**Crystals of space group P-43m: Debye temperature, Young's modulus and formation energy**

Below are 9 crystals of space group P-43m. For each, the table gives Debye temperature, Young's modulus and formation energy as calculated with PET-MAD-S 1.6 in UPET 0.3.1.

```
crystal,elastic Debye temperature (K),Young's modulus (GPa),formation energy (eV/atom)
InB3N4,830.3,342,-0.2974
Al4PN3,827.5,253,-1.1273
Ge5C3,548.6,228,0.5917
InB3P4,604.0,192,-0.0207
InB3As4,444.4,161,0.1748
InB3Sb4,323.0,113,0.4438
Al3InAs4,329.7,89,-0.5431
Zn4SeS3,331.5,86,-0.9787
In4P3N,282.2,79,-0.2133
```

The highest Debye temperature is that of InB3N4, at 830.3 K. The lowest Debye temperature is that of In4P3N, at 282.2 K. A higher Debye temperature mostly goes with a higher Young's modulus in this table. Compare Zn4SeS3 with InB3Sb4. Zn4SeS3 has the higher Debye temperature (331.5 K against 323.0 K), but its Young's modulus is lower (86 GPa against 113 GPa). Mean Debye temperature: 646.7 K for the 3 crystals that contain nitrogen, 430.2 K for the rest.